The table lists distance to the site's neighbours and substitution energy for 8 magnesium-doped crystals. All values were calculated with LDA in the unnamed plane-wave code.

<table>
<tr><th>crystal</th><th>crystal structure</th><th>defect</th><th>mean distance to neighbours (Å)</th><th>substitution energy (eV)</th></tr>
<tr><td>Ga2InN3</td><td>P3m1</td><td>Mg-doped, cell of 36 atoms</td><td>2.01</td><td>-0.7</td></tr>
<tr><td>ScAlGaInO6</td><td>R3</td><td>Mg-doped, cell of 40 atoms</td><td>2.09</td><td>4.6</td></tr>
<tr><td>AlGaBi2O6</td><td>R3</td><td>Mg-doped, cell of 40 atoms</td><td>2.20</td><td>-1.3</td></tr>
<tr><td>Ti5Al2C3</td><td>R-3m</td><td>Mg-doped, cell of 40 atoms</td><td>2.23</td><td>3.8</td></tr>
<tr><td>Sc2InN3</td><td>P-3m1</td><td>Mg-doped, +3% biaxial strain in the (0001) plane, cell of 24 atoms</td><td>2.30</td><td>-1.1</td></tr>
<tr><td>LiNiCu2</td><td>P4/mmm</td><td>Mg-doped, cell of 32 atoms</td><td>2.51</td><td>-0.2</td></tr>
<tr><td>AlGaInAs3</td><td>Cm</td><td>Mg-doped, cell of 36 atoms</td><td>2.54</td><td>0.3</td></tr>
<tr><td>Ti2Ag</td><td>I4/mmm</td><td>Mg-doped, cell of 27 atoms</td><td>2.88</td><td>0.3</td></tr>
</table>

At the top of the distance to the site's neighbours range is Mg-doped Ti2Ag, with 2.88 Å. At the bottom is Mg-doped Ga2InN3, with 2.01 Å. Knowing the distance to the site's neighbours of a crystal here says little about its substitution energy. The defects are neutral. Their energies refer to atoms exchanged with the pure elements.